### Crystals that contain gold: mean nearest-neighbour distances from calculation

We calculated the mean nearest-neighbour distances of 7 crystals that contain gold using PBEsol as implemented in GPAW 26.7.0. The table below collects the values. The average atomic mass came from the formula alone, not from the calculations.

| crystal | structure | mean nearest-neighbour distance (Å) | mean atomic mass (u) |
|---|---|---|---|
| Cu3Au | P-6m2 | 2.557 | 96.90 |
| MgTiAu2Ge2 | R3m | 2.613 | 101.90 |
| InNiAuPd | P3m1 | 2.646 | 119.23 |
| In3CuAu2 | P3m1 | 2.721 | 133.66 |
| Cd3Au9SnPb2 | R3 | 2.783 | 176.20 |
| AuPt | R-3m | 2.820 | 196.03 |
| TlAuBi2 | P4/mmm | 3.310 | 204.83 |

At one end of the range was TlAuBi2, with a mean nearest-neighbour distance of 3.310 Å. At the other was Cu3Au, with 2.557 Å. The order by mean nearest-neighbour distance and the order by mean atomic mass were identical.